### Computed values of change in volume per atom, distance to the site's neighbours and maximum gap near the Fermi level in copper-doped crystals that contain oxygen

The table lists change in volume per atom, distance to the site's neighbours and maximum gap near the Fermi level for 7 copper-doped crystals that contain oxygen. All values were calculated with LDA in VASP.

\begin{tabular}{lrrrrr}
\hline
crystal & crystal structure & defect & change in volume (\%) & mean distance to neighbours (Å) & max. gap near the Fermi level (eV) \\
\hline
ZnCdSn2O6 & R3 & Cu-doped, cell of 40 atoms & -1.6 & 2.160 & 0.4 \\
MgZn2O3 & Cm & Cu-doped, cell of 36 atoms & -0.2 & 1.958 & 0.8 \\
Mg2Zn3O5 & Cm & Cu-doped, cell of 30 atoms & -0.2 & 1.957 & 1.0 \\
MgZnO2 & R-3m & Cu-doped, cell of 28 atoms & -0.3 & 2.113 & 1.8 \\
Mg3Zn2O5 & C2/m & Cu-doped, cell of 30 atoms & -0.3 & 2.106 & 1.9 \\
MgO & P4\_2/mnm & Cu-doped, cell of 32 atoms & -0.1 & 1.962 & 2.0 \\
Mg2SiGeO6 & R3 & Cu-doped, cell of 40 atoms & 0.1 & 2.089 & 3.3 \\
\hline
\end{tabular}

As a rule, the maximum gap near the Fermi level is larger in crystals whose change in volume per atom is larger. Cu-doped MgZn2O3 and Cu-doped MgZnO2 are an example of an exception. Although the change in volume per atom of Cu-doped MgZn2O3 is larger, at −0.2 % against −0.3 %, its maximum gap near the Fermi level is smaller, at 0.8 eV against 1.8 eV. Another exception is Cu-doped Mg2Zn3O5 compared with Cu-doped Mg3Zn2O5. Cu-doped Mg2Zn3O5 has the larger change in volume per atom, at −0.2 % against −0.3 %. Its maximum gap near the Fermi level is nonetheless smaller, at 1.0 eV against 1.9 eV. The largest maximum gap near the Fermi level in the table is that of Cu-doped Mg2SiGeO6, 3.3 eV. The smallest is that of Cu-doped ZnCdSn2O6, 0.4 eV.